### Shear modulus and bulk modulus of crystals that contain niobium

For 18 crystals that contain niobium, we calculated the shear modulus and bulk modulus with PET-OMat-S, using UPET 0.3.1. The results are collected in the table below. Keep in mind that the mean atomic mass comes from the formula alone, not from the calculations.

| crystal | structure | mean atomic mass (u) | shear modulus (GPa) | bulk modulus (GPa) |
|---|---|---|---|---|
| Ta2Nb3N5 | P-6m2 | 71.1 | 218.6 | 329.37 |
| TaNbWC3 | P-62m | 82.3 | 136.2 | 282.80 |
| Nb2CrMoN2 | P4mm | 60.3 | 135.9 | 273.05 |
| Ta3NbC4 | Pmm2 | 85.5 | 114.0 | 272.22 |
| HfNb2VN4 | P2/m | 58.9 | 120.5 | 268.94 |
| TaNbCrC3 | Imm2 | 60.3 | 147.8 | 267.53 |
| TaNbRu6 | P4/mmm | 110.0 | 114.9 | 253.33 |
| NbMoSiC | P3m1 | 57.2 | 95.2 | 217.96 |
| NbCrC2 | P4/mmm | 42.2 | 129.1 | 209.80 |
| NbMo | P4/nmm | 94.4 | 61.1 | 209.40 |
| TiNb3N2 | Imm2 | 59.1 | 62.6 | 189.52 |
| TiNb2VO8 | C2/m | 34.4 | 79.9 | 187.46 |
| NbPtSi2 | P4/mmm | 86.0 | 35.6 | 181.08 |
| Nb2MnGe | Ama2 | 78.3 | 74.3 | 173.67 |
| Nb6SiPb | Pm-3 | 99.1 | 55.0 | 151.26 |
| TiNbSi4 | Amm2 | 42.2 | 88.4 | 143.54 |
| ZrNb2PdSi4 | Pm | 62.0 | 52.6 | 132.98 |
| KNbH3 | cubic perovskite | 27.0 | 38.3 | 53.76 |

Ta2Nb3N5 has the highest shear modulus in the table, 218.6 GPa, and NbPtSi2 the lowest, 35.6 GPa. As a rule, the shear modulus tends to be higher where the bulk modulus is higher.

Against the tendency, the shear modulus of NbMo is lower than that of TiNbSi4 (61.1 GPa against 88.4 GPa), even though NbMo has the higher bulk modulus (209.40 GPa against 143.54 GPa). The tendency also fails for Ta3NbC4 and NbCrC2. Although the bulk modulus of Ta3NbC4 (272.22 GPa) is higher than that of NbCrC2 (209.80 GPa), the shear modulus of Ta3NbC4 (114.0 GPa) is lower than that of NbCrC2 (129.1 GPa). Splitting the table helps here: 5 crystals contain tantalum, with a mean shear modulus of 146.3 GPa, while the other crystals average 79.1 GPa.